Computed electron affinity and net spin moment per atom for a set of single layers

For 6 single layers we collect here the electron affinity and net spin moment per atom, obtained from calculations with HSEsol in VASP 6.6.1. The crystal structures had been relaxed beforehand with rev-vdW-DF2.

```
crystal,electron affinity (eV),net moment per atom (μB)
CrBr3,4.528,0.8
MnCl2,3.280,1.7
NiPO3,4.789,0.4
CoCl2,4.152,1.0
ScFeCl6,5.761,0.6
NiSnBr6,4.967,0.2
```

Crystals with a larger net spin moment per atom mostly show a smaller electron affinity, even if a few do not follow this pattern. A counterexample is provided by ScFeCl6 and NiPO3. With a net spin moment per atom of 0.6 μB, ScFeCl6 lies above NiPO3 at 0.4 μB, but its electron affinity, at 5.761 eV, is larger than the 4.789 eV found for NiPO3. In this set, no crystal exceeds MnCl2 in net spin moment per atom (1.7 μB), and none falls below NiSnBr6 (0.2 μB).